Listed below are the maximum zone-centre phonon frequency without LO shift, density of states near the Fermi level, minimum optical phonon frequency and lattice parameter a of 13 crystals with the antifluorite structure. The numbers come from calculations with r2SCAN as the method and the unnamed code as the code.

\begin{tabular}{lrrrr}
\hline
crystal & max. phonon at Γ, no LO shift (cm⁻¹) & DOS within 0.2 eV of the Fermi level (states/eV per atom) & min. optical phonon at Γ (cm⁻¹) & a (Å) \\
\hline
Be2Si & 453 & 0.12 & 370.4 & 5.28 \\
Be2Ge & 376 & 0.07 & 372.7 & 5.36 \\
V2Ni & 236 & 1.78 & 222.5 & 5.55 \\
Zn2Si & 243 & 0.19 & 135.7 & 5.84 \\
Al2Au & 263 & 0.29 & 230.3 & 6.01 \\
Ga2Au & 148 & 0.29 & 137.6 & 6.10 \\
Hf2Ni & 179 & 1.44 & 150.0 & 6.18 \\
Cd2Pt & 135 & 0.29 & 121.1 & 6.38 \\
In2Pd & 150 & 0.36 & 128.4 & 6.39 \\
Cd2Si & 177 & 0.19 & 101.2 & 6.42 \\
In2Au & 118 & 0.33 & 114.4 & 6.57 \\
In2Ag & 128 & 0.35 & 103.1 & 6.61 \\
Mg2Sb & 183 & 0.66 & 167.7 & 6.86 \\
\hline
\end{tabular}

No crystal here exceeds Be2Si in maximum zone-centre phonon frequency without LO shift, which reaches 453 cm⁻¹, and none falls below In2Au, which comes to 118 cm⁻¹. In most pairs of crystals, the one with the higher minimum optical phonon frequency also has the higher maximum zone-centre phonon frequency without LO shift. The tendency does not hold for Cd2Pt compared with Cd2Si. With 121.1 cm⁻¹ its minimum optical phonon frequency is higher than the 101.2 cm⁻¹ of Cd2Si, while its maximum zone-centre phonon frequency without LO shift of 135 cm⁻¹ is lower than 177 cm⁻¹. The 3 crystals that contain indium have a mean maximum zone-centre phonon frequency without LO shift of 132 cm⁻¹, the others one of 239 cm⁻¹.